Listed below are the density and volume per atom of 10 crystals with the fcc structure, as calculated with PBE in the unnamed plane-wave code.

| crystal | density (g/cm³) | volume per atom (Å³) |
|---|---|---|
| C | 2.72 | 7.3 |
| B | 3.05 | 5.9 |
| N | 3.06 | 7.6 |
| S | 3.36 | 15.9 |
| Br | 5.05 | 26.3 |
| Ga | 6.10 | 19.0 |
| La | 6.27 | 36.8 |
| Gd | 7.93 | 32.9 |
| Er | 8.27 | 33.6 |
| W | 18.56 | 16.4 |

On the whole, volume per atom follows density: where the density is higher, the volume per atom tends to be larger. Not every pair follows this. W has a higher density than La, 18.56 g/cm³ against 6.27 g/cm³, yet its volume per atom is smaller: 16.4 Å³ against 36.8 Å³. Mean atomic mass divided by volume per atom gives the density. Expressed with u and Å³, the quotient is multiplied by 1.6605 to yield g/cm³. The highest density in the table belongs to W, at 18.56 g/cm³, and the lowest to C, at 2.72 g/cm³.